**Minimum direct gap, ionisation energy and electron affinity of films with (100) faces: calculated values**

The table lists the minimum direct gap, ionisation energy and electron affinity of 7 films with (100) faces, as calculated with r2SCAN+D3(BJ) in VASP 6.6.1. Relaxation of the crystal structures was carried out earlier with PBE.

```json
[
  {"crystal": "MgH2(100)", "crystal structure": "rutile", "film": "11.3 Å", "minimum direct gap (eV)": 4.153, "ionisation energy (eV)": 6.4, "electron affinity (eV)": 2.5},
  {"crystal": "BaCdSbF(100)", "crystal structure": "P4/nmm", "film": "7.0 Å", "minimum direct gap (eV)": 0.751, "ionisation energy (eV)": 3.4, "electron affinity (eV)": 2.7},
  {"crystal": "In3SbP2(100)", "crystal structure": "I-4m2", "film": "4.4 Å", "minimum direct gap (eV)": 1.289, "ionisation energy (eV)": 4.9, "electron affinity (eV)": 3.6},
  {"crystal": "SiO2(100)", "crystal structure": "rutile", "film": "8.5 Å", "minimum direct gap (eV)": 5.344, "ionisation energy (eV)": 9.1, "electron affinity (eV)": 3.8},
  {"crystal": "ZnCd2S3(100)", "crystal structure": "I-4m2", "film": "8.1 Å", "minimum direct gap (eV)": 2.180, "ionisation energy (eV)": 6.2, "electron affinity (eV)": 4.0},
  {"crystal": "AgInTe2(100)", "crystal structure": "P-42_1m", "film": "11.0 Å", "minimum direct gap (eV)": 0.603, "ionisation energy (eV)": 5.3, "electron affinity (eV)": 4.7},
  {"crystal": "In2SeS2(100)", "crystal structure": "C2", "film": "19.8 Å", "minimum direct gap (eV)": 0.751, "ionisation energy (eV)": 6.2, "electron affinity (eV)": 5.5}
]
```

For SiO2(100) a minimum direct gap of 5.344 eV was obtained, the largest in the set, and for AgInTe2(100) one of 0.603 eV, the smallest. Crystals with a higher ionisation energy tend to have a larger minimum direct gap as well.

One exception is given by AgInTe2(100), whose ionisation energy (5.3 eV) is higher than that of BaCdSbF(100) (3.4 eV) while its minimum direct gap (0.603 eV) is smaller than that of BaCdSbF(100) (0.751 eV). The 3 crystals that contain indium have a mean minimum direct gap of 0.881 eV. For the others, the mean is 3.107 eV.